Below you will find 12 crystals of space group I2_12_12_1 that contain selenium. Their formation energy and band gap were calculated with PBEsol, and GPAW was the program used. The mean atomic mass in the table is not a calculated result. It follows directly from the chemical formula.

```
crystal   formation energy (eV/atom)  mean atomic mass (u)  band gap (eV)
MgZnSeS                       -1.015                    50           2.14
LiGaSeS                       -0.956                    47           2.48
MgCdSeS                       -0.954                    62           1.70
AlAgSeS                       -0.659                    61           1.45
GaCuSeS                       -0.533                    61           0.41
Zn2CdSe3                      -0.498                    80           0.26
InCuSeS                       -0.464                    72           0.00
GaAgSeS                       -0.462                    72           0.56
Zn2HgSe3                      -0.387                    95           0.00
GeSeS                         -0.285                    61           1.56
GaAuTeSe                      -0.235                   118           0.00
ZnGeSeC                        0.217                    57           0.00
```

Among these crystals, ZnGeSeC has the highest formation energy (0.217 eV/atom). The lowest value, -1.015 eV/atom, is found for MgZnSeS. One trend stands out: when the formation energy is higher, the band gap is in most cases smaller.

Looking closely, GeSeS and Zn2CdSe3 do not fit the pattern. The formation energy is -0.285 eV/atom for GeSeS and -0.498 eV/atom for Zn2CdSe3, while the band gap is 1.56 eV for GeSeS and 0.26 eV for Zn2CdSe3, so the band gap of GeSeS is larger. The 8 crystals that contain sulfur have a mean formation energy of -0.666 eV/atom. For the others, the mean is -0.226 eV/atom.

Band gaps calculated with PBEsol are usually smaller than measured ones. Calculations of this kind do not tell us whether all of these crystals can be made, and some of them exist only on paper.